**Crystals that contain germanium: estimated Vickers hardness, density and volume per atom**

The following table gives estimated Vickers hardness, density and volume per atom for 6 crystals that contain germanium, as calculated by CP2K at the optB88-vdW level.

| crystal | estimated Vickers hardness (GPa) | density (g/cm³) | volume per atom (Å³) |
|---|---|---|---|
| Si7Ge4Sn3 (Cm) | 7.0 | 4.07 | 24.561 |
| Si2Ge3Sn (Imm2) | 6.8 | 4.44 | 24.473 |
| SiGe (zinc blende) | 8.4 | 3.77 | 22.174 |
| SiGe (wurtzite) | 8.4 | 3.77 | 22.166 |
| SiGe (P-6m2) | 8.4 | 3.78 | 22.116 |
| Si11Ge (Pmm2) | 9.6 | 2.56 | 20.653 |

A higher estimated Vickers hardness mostly goes with a lower density. Of all entries, Si11Ge has the highest estimated Vickers hardness, at 9.6 GPa, and Si2Ge3Sn the lowest, at 6.8 GPa.